**Results for films with (100) faces: work function and density of states near the Fermi level**

The table below lists the work function and density of states near the Fermi level of 9 films with (100) faces, all calculated with RPBE in SIESTA. Before these calculations, the crystal structures had been relaxed with PBEsol.

```
crystal,crystal structure,film,work function (eV),DOS within 0.2 eV of the Fermi level (states/eV per atom)
Ti2Mo3(100),C2/m,12.7 Å,2.69,1.14
NbMo2(100),Fmmm,7.9 Å,3.22,1.03
In2SbAs(100),–,"12 Å, As at the surface",4.07,0.44
Al2CuAu(100),P2_1/m,6.2 Å,4.08,0.34
HfCoNiSi2(100),I-4m2,3.7 Å,4.09,0.58
W3Si4Ge2(100),C2/m,17.9 Å,4.43,0.27
PdIrGe(100),P4/nmm,9.6 Å,4.60,0.59
NiSi(100),Pnma,7.7 Å,4.61,0.58
RuWO4(100),Cmmm,6.8 Å,5.45,0.63
```

If you sort by work function, RuWO4(100) comes out on top with 5.45 eV, while Ti2Mo3(100) sits at the bottom with 2.69 eV. For these crystals, work function and density of states near the Fermi level vary largely independently of each other.